# Calculated density, net spin moment per atom, mean nearest-neighbour distance and formation energy of crystals that contain oxygen

For 11 crystals that contain oxygen, the table shows density, net spin moment per atom, mean nearest-neighbour distance and formation energy. These are results of PBE calculations run in VASP.

```
crystal,structure,density (g/cm³),net moment per atom (μB),mean nearest-neighbour distance (Å),formation energy (eV/atom)
CoCuGe2O6,R3,5.9,0.4,1.9225,-1.176
Fe2BiSbO6,Cm,6.2,1.0,1.9635,-1.198
CrPS2O2,Cmmm,3.8,0.5,1.9531,-0.779
Mn3BiO8,R-3m,5.3,0.7,1.9456,-1.468
ScFe2RuO6,R3,5.4,0.1,1.9730,-1.682
MoO2,fluorite,7.0,0.7,2.1458,-1.678
ZrTi2VO8,Cmm2,4.5,0.1,1.9261,-2.916
Sr2HfRuO6,P4/mmm,6.8,0.2,2.1742,-2.571
Y2TiMnO6,P4/mmm,5.5,0.3,2.0522,-2.710
BaSrVSbO6,Pm,4.7,0.1,2.0096,-2.283
Sr2MgReO6,Fm-3m,6.3,0.1,2.1232,-2.457
```

The 3 crystals that contain strontium have a mean net spin moment per atom of 0.1 μB. The others average 0.5 μB. On the whole, the formation energy is higher where the net spin moment per atom is larger. Y2TiMnO6 goes against this. Its net spin moment per atom is larger than that of ScFe2RuO6 (0.3 μB against 0.1 μB), yet its formation energy is lower (-2.710 eV/atom against -1.682 eV/atom).